A look at bulk modulus and formation energy in crystals that contain oxygen

For 9 crystals that contain oxygen, we calculated the bulk modulus and formation energy. The calculations used PBE and were carried out in VASP.

| crystal | bulk modulus (GPa) | formation energy (eV/atom) |
|---|---|---|
| Na2Sn2O3 (R-3m) | 36 | −1.3571 |
| Mg4SnPbO8 (F-43m) | 133 | −2.0999 |
| ZnCdGe2O6 (R3) | 97 | −1.4776 |
| Ba2ZnHgO4 (P4/mmm) | 51 | −1.7745 |
| YO (rock salt) | 138 | −2.8113 |
| Zn2SnO4 (spinel) | 150 | −1.4084 |
| Ge2CSO (Cc) | 46 | −0.1694 |
| TiSnO4 (I-4m2) | 166 | −2.2927 |
| ZrHf3O8 (P1) | 200 | −3.5414 |

Of all the crystals here, Ge2CSO has the highest formation energy, at −0.1694 eV/atom. ZrHf3O8 has the lowest, at −3.5414 eV/atom. Look down the table, and a pattern appears. A higher bulk modulus generally goes with a lower formation energy. Compare Zn2SnO4 with Mg4SnPbO8. The bulk modulus is 150 GPa for Zn2SnO4 and 133 GPa for Mg4SnPbO8. The formation energy is −1.4084 eV/atom for Zn2SnO4 and −2.0999 eV/atom for Mg4SnPbO8. So Zn2SnO4 has the higher bulk modulus but the higher formation energy.